### Films with (100) faces: ionisation energy, surface energy, band gap and mean nearest-neighbour distance

This table holds calculated ionisation energy, surface energy, band gap and mean nearest-neighbour distance for 10 films with (100) faces. The method was PBE, and the program was Quantum ESPRESSO.

```
crystal         crystal structure    film  ionisation energy (eV)  surface energy (J/m²)  band gap (eV)  mean nearest-neighbour distance (Å)
BaBrCl(100)                P4/nmm   9.9 Å                     6.8                  0.127          4.715                               3.1464
RbCuTe(100)                P4/nmm   4.7 Å                     2.4                  0.131          0.462                               2.7956
ZrTiO4(100)                Pmn2_1   3.9 Å                     7.5                  0.371          4.148                               1.8484
ZnSnO3(100)                  C2/m  19.0 Å                     6.1                  0.600          0.566                               1.9844
TiO2(100)                    C2/m  11.8 Å                     7.5                  0.694          2.851                               1.8448
AlGa2As2P(100)               Imm2   6.0 Å                     5.2                  0.714          0.387                               2.4061
CaMnO3(100)                  Pnma   8.0 Å                     5.5                  0.958          0.220                               1.9336
TiSiO4(100)                Pmn2_1   8.5 Å                     6.2                  1.220          2.191                               1.7380
LiGeBO4(100)                  I-4   6.8 Å                     7.1                  1.397          3.364                               1.5852
GaAlN2(100)                Pmn2_1   9.5 Å                     5.9                  1.907          2.322                               1.8716
```

The ionisation energy averages 6.7 eV among the 6 crystals that contain oxygen and 5.1 eV among the rest. As a rule, though not in every case, the crystals with a larger band gap also have a higher ionisation energy. An exception is BaBrCl(100). Its band gap, 4.715 eV, is larger than that of TiO2(100), 2.851 eV, but its ionisation energy, 6.8 eV, is lower than the 7.5 eV of TiO2(100). RbCuTe(100) and CaMnO3(100) are also an exception: RbCuTe(100) has the larger band gap (0.462 eV against 0.220 eV), yet its ionisation energy is lower (2.4 eV against 5.5 eV).